Table of mean nearest-neighbour distance and surface energy for films that contain iron

For 10 films that contain iron, the mean nearest-neighbour distance and surface energy were calculated with PET-OMat-S, using UPET 0.3.1, and are collected in the following table.

| crystal | crystal structure | film | mean nearest-neighbour distance (Å) | surface energy (J/m²) |
|---|---|---|---|---|
| MnFeNi2(110) | P4/mmm | 3.7 Å | 2.476 | 2.125 |
| MnFe2CoNi2(001) | P2/m | 6.1 Å | 2.439 | 1.909 |
| VFeSb(110) | half-Heusler | 8.1 Å | 2.395 | 1.594 |
| FeCo(11-20) | R-3m | 5.1 Å | 2.403 | 2.415 |
| CrFeCoSi(110) | F-43m | 8.0 Å | 2.401 | 2.086 |
| FeCoPd2(110) | Pmmm | 8.7 Å | 2.539 | 1.558 |
| MnFeGe2(001) | P2_1 | 9.4 Å | 2.409 | 1.395 |
| NbFeSb(110) | half-Heusler | 8.3 Å | 2.468 | 1.710 |
| AlFe(110) | CsCl type | 8.0 Å | 2.518 | 1.840 |
| Fe2CoNi(110) | P4/mmm | 4.1 Å | 2.375 | 1.967 |

In this table, the mean nearest-neighbour distance does not follow the surface energy in any clear way. The mean nearest-neighbour distance ranges from 2.375 Å for Fe2CoNi(110) to 2.539 Å for FeCoPd2(110).